This table covers 13 crystals of space group P4/mmm. Their degree of spin polarisation near the Fermi level and mean nearest-neighbour distance were obtained from calculations with r2SCAN in the unnamed code. The column for mean atomic mass reflects only the formula of each crystal, not any calculated property.

| crystal | degree of spin polarisation (%) | mean nearest-neighbour distance (Å) | mean atomic mass (u) |
|---|---|---|---|
| CoPt | 61 | 2.66 | 127 |
| FeCoPt2 | 35 | 2.67 | 126 |
| Gd4BiSbC4 | 3 | 2.61 | 101 |
| Fe4CoNi2Pt | 69 | 2.51 | 74 |
| Mn5Ni4Pt | 12 | 2.54 | 70 |
| NbCo6Mo | 53 | 2.53 | 68 |
| ScRuBi2O6 | 69 | 2.14 | 66 |
| Fe4Co3Rh | 42 | 2.48 | 63 |
| Mn4Co3Pd | 73 | 2.50 | 63 |
| Ba2ZrRuO6 | 85 | 2.20 | 56 |
| ZrRuN2 | 49 | 2.22 | 55 |
| Ba2TiRuO6 | 84 | 2.14 | 52 |
| Sc2AlCo | 12 | 2.79 | 44 |

As the degree of spin polarisation near the Fermi level increases, the mean nearest-neighbour distance tends to decrease. Take CoPt and Fe4Co3Rh. The degree of spin polarisation near the Fermi level of CoPt is higher, 61 % against 42 %, but its mean nearest-neighbour distance, 2.66 Å, is larger than that of Fe4Co3Rh, 2.48 Å. The degree of spin polarisation near the Fermi level is highest for Ba2ZrRuO6, with 85 %, and lowest for Gd4BiSbC4, with 3 %. A mean degree of spin polarisation near the Fermi level of 79 % applies to the 3 crystals that contain oxygen, while the rest average 41 %.